The following table collects the surface energy and mean nearest-neighbour distance for 8 films with (110) faces. Every entry comes from a calculation with PET-OMat-S in UPET.

| crystal | crystal structure | film | surface energy (J/m²) | mean nearest-neighbour distance (Å) |
|---|---|---|---|---|
| ZrVC2(110) | P4/mmm | 6.7 Å | 1.071 | 2.1347 |
| Al5Ni2PtRu2(110) | P4/mmm | 6.4 Å | 1.624 | 2.5191 |
| CrMo2(110) | I4/mmm | 10.9 Å | 2.764 | 2.5485 |
| Ba2YTaO6(110) | Fm-3m | 6.0 Å | 1.174 | 2.1228 |
| VCo2Sn(110) | Heusler | 4.2 Å | 1.319 | 2.3721 |
| TaAlO4(110) | C2/m | 3.6 Å | 0.743 | 1.8526 |
| Ta2NbC3(110) | I4/mmm | 8.9 Å | 1.169 | 2.1606 |
| TiNbRu2(110) | Heusler | 4.4 Å | 2.040 | 2.5632 |

Now compare surface energy with mean nearest-neighbour distance. On the whole, the crystals with a higher surface energy are also the ones whose mean nearest-neighbour distance is larger. An exception appears with CrMo2(110) and TiNbRu2(110). Although CrMo2(110) has the higher surface energy (2.764 J/m² against 2.040 J/m²), its mean nearest-neighbour distance of 2.5485 Å is smaller than the 2.5632 Å of TiNbRu2(110).